Calculated densities of crystals that contain tellurium

Listed below are 11 crystals that contain tellurium with their densities, calculated in VASP 6.6.1 at the PBE level. The column of mean atomic mass is derived from the formula alone.

```
crystal    structure  density (g/cm³)  mean atomic mass (u)
RbNa3Te2        R-3m              3.1                 68.27
Mg2Te3O       I4/mmm              3.9                 74.57
Na2V2Te3      P4/mmm              4.4                 75.81
Sr2Be2Te3       R-3m              3.9                 82.29
RbGa3Te2      P4/mmm              4.1                 91.64
Sn3Te2O       P4/nmm              5.5                104.55
In3Mo3Te        R-3m              8.4                108.56
ZnCd3Te4      P4/mmm              6.8                114.13
Bi2Te2O       I4/mmm              7.0                137.83
Bi2Te2O          R3m              8.3                137.83
Tl2Te2S       P6/mmm              5.4                139.20
```

Of all entries, In3Mo3Te has the highest density (8.4 g/cm³) and RbNa3Te2 the lowest density (3.1 g/cm³). The density and the mean atomic mass tend to rise together: where the density is higher, the mean atomic mass is mostly higher as well. In3Mo3Te and Tl2Te2S depart from this tendency. The density of In3Mo3Te is higher (8.4 g/cm³ against 5.4 g/cm³), but its mean atomic mass is lower (108.56 u against 139.20 u). The lower density of Tl2Te2S comes from its larger volume per atom: 43.2 Å³, compared with 21.6 Å³ for In3Mo3Te. This outweighs the heavier atoms of Tl2Te2S. For In3Mo3Te and Bi2Te2O (R3m), the density nearly coincides (8.4 g/cm³, 8.3 g/cm³), while the mean atomic mass separates them (108.56 u, 137.83 u).